### Table of elastic constant C13 and formation energy: crystals of space group P4/mmm that contain bromine

The table below lists the elastic constant C13 and formation energy of 11 crystals of space group P4/mmm that contain bromine, calculated at the PET-OMat-S level with UPET. Mean atomic mass is included for reference. It is set by the formula and is not a calculated quantity.

| crystal | mean atomic mass (u) | C13 (GPa) | formation energy (eV/atom) |
|---|---|---|---|
| MgCuSbBr | 72.4 | 24 | −0.2256 |
| Cs2CdPbBr2Cl4 | 88.7 | 11 | −1.5822 |
| K3BaSe2Br | 70.4 | 6 | −1.4780 |
| Ti2SnBrN3 | 48.1 | 64 | −0.6457 |
| MgCuPBr | 49.7 | 42 | −0.2571 |
| Li2IBr | 55.2 | 14 | −1.4548 |
| CsRbSn2Br6 | 93.5 | 7 | −1.3409 |
| MgCuBiBr | 94.2 | 19 | −0.1285 |
| BaNa2BrN | 55.4 | 12 | −0.6999 |
| MgCuAsBr | 60.7 | 32 | −0.2857 |
| Cs2ZnPbBr6 | 101.8 | 10 | −1.3650 |

The highest elastic constant C13 belongs to Ti2SnBrN3 (64 GPa) and the lowest to K3BaSe2Br (6 GPa). There is a general tendency for the formation energy to be higher where the elastic constant C13 is higher. This does not hold for every pair. Ti2SnBrN3 has the higher elastic constant C13 (64 GPa against 19 GPa for MgCuBiBr), yet its formation energy is lower: −0.6457 eV/atom against −0.1285 eV/atom. Going down the group, with only one element changing, the elastic constant C13 falls at each step: MgCuPBr 42 GPa, MgCuAsBr 32 GPa, MgCuSbBr 24 GPa, MgCuBiBr 19 GPa. Averaged over the 3 crystals that contain caesium, the elastic constant C13 is 9 GPa. For the others the mean is 27 GPa.